Below are 6 crystals of four elements with their formation energy, mean nearest-neighbour distance and density, all computed with optB86b-vdW using VASP.

\begin{tabular}{lrrr}
\hline
crystal & formation energy (eV/atom) & mean nearest-neighbour distance (Å) & density (g/cm³) \\
\hline
Al2GaAg3S6 (P31m) & -0.721 & 2.4157 & 4.8 \\
GaBSbAs (R3m) & 0.076 & 2.2383 & 5.5 \\
ReWTe2S2 (P3m1) & -0.255 & 2.5210 & 9.0 \\
ZrHfRe2Si2 (P-62m) & -0.777 & 2.5824 & 12.2 \\
Fe3CoNi5Pt3 (Pmm2) & -0.131 & 2.5363 & 12.5 \\
MnNiPdPt (Pmmm) & -0.204 & 2.6520 & 12.7 \\
\hline
\end{tabular}

A larger mean nearest-neighbour distance generally goes with a higher density here, though not in every case. An exception: Al2GaAg3S6 has a larger mean nearest-neighbour distance than GaBSbAs (2.4157 Å against 2.2383 Å), yet its density is lower (4.8 g/cm³ against 5.5 g/cm³). Although ReWTe2S2 and Fe3CoNi5Pt3 almost match in mean nearest-neighbour distance, at 2.5210 Å and 2.5363 Å, their densities differ clearly, at 9.0 g/cm³ and 12.5 g/cm³. MnNiPdPt has the largest mean nearest-neighbour distance in the table (2.6520 Å), and GaBSbAs has the smallest mean nearest-neighbour distance (2.2383 Å).